# Computed values of electron affinity, mean nearest-neighbour distance and surface energy, films with (010) faces

This table holds the calculated electron affinity, mean nearest-neighbour distance and surface energy of 14 films with (010) faces. The calculations were done in VASP at the PBE level.

| crystal | crystal structure | film | electron affinity (eV) | mean nearest-neighbour distance (Å) | surface energy (J/m²) |
|---|---|---|---|---|---|
| GeSnO4(010) | P2_12_12 | 5.1 Å | 6.6 | 1.894 | 1.0 |
| In2Sb2Te5Se(010) | Cm | 6.4 Å | 4.3 | 2.754 | 0.2 |
| GaIn2Sb3(010) | Imm2 | 6.9 Å | 4.4 | 2.780 | 0.4 |
| HfSiO4(010) | Cmmm | 9.8 Å | 5.7 | 1.868 | 1.3 |
| Al2O3(010) | Pnnm | 14.6 Å | 4.2 | 1.725 | 1.6 |
| Nb2O5(010) | Pmmn | 19.5 Å | 4.5 | 1.865 | 0.6 |
| Al2InAs3(010) | Imm2 | 6.2 Å | 4.9 | 2.505 | 0.7 |
| CuAgGeSe3(010) | Cm | 8.2 Å | 4.6 | 2.407 | 0.2 |
| ScAlGaN3(010) | Imm2 | 8.8 Å | 2.6 | 2.087 | 0.9 |
| AlGaInP3(010) | Cm | 8.0 Å | 4.0 | 2.389 | 0.7 |
| GeSnSb2Te5(010) | Cm | 6.2 Å | 3.7 | 2.811 | 0.1 |
| HfSnO4(010) | Cmmm | 13.8 Å | 5.6 | 2.034 | 1.1 |
| La2S2O(010) | Pnma | 6.1 Å | 2.7 | 2.509 | 0.8 |
| ZrO2(010) | P2_1/c | 10.5 Å | 1.7 | 2.047 | 2.2 |

The highest surface energy in the table belongs to ZrO2(010), with 2.2 J/m², and the lowest to GeSnSb2Te5(010), with 0.1 J/m². In most cases, the crystal with the larger mean nearest-neighbour distance has the lower surface energy. An exception: ScAlGaN3(010) has a mean nearest-neighbour distance of 2.087 Å and Nb2O5(010) one of 1.865 Å, so the mean nearest-neighbour distance of ScAlGaN3(010) is larger. Even so, the surface energy of ScAlGaN3(010) (0.9 J/m²) is higher than that of Nb2O5(010) (0.6 J/m²). A similar mean nearest-neighbour distance does not guarantee a similar surface energy. ScAlGaN3(010) and ZrO2(010) have 2.087 Å and 2.047 Å, but 0.9 J/m² and 2.2 J/m². Averaged over the 3 crystals that contain antimony, the surface energy is 0.2 J/m². For the remaining crystals the mean is 1.0 J/m².